## Single layers: calculated ionisation energy and band gap

This table holds the ionisation energy and band gap that I calculated for 10 single layers. The calculations were done with PBEsol in PySCF 2.15.1. I took the crystal structures from a previous relaxation with PBE.

```
crystal       ionisation energy (eV)  band gap (eV)
BiAsTeSe2                        5.8            0.5
BiSbTeSe2                        5.9            0.7
WTe2                             4.0            1.0
Ga2In2Te2SeS                     5.5            1.1
In4Te2SeS                        5.6            1.2
GaIn3Te2SeS                      5.6            1.2
InTe                             5.4            1.3
GaN                              5.4            2.1
CdSnCl4                          6.9            2.9
BN                               5.9            4.6
```

The largest value of band gap in this set, 4.6 eV, is that of BN. The smallest, 0.5 eV, is that of BiAsTeSe2. Comparing the band gap with the ionisation energy, I find no consistent pattern. The mean band gap is 1.0 eV for the 7 crystals that contain tellurium and 3.2 eV for those that do not.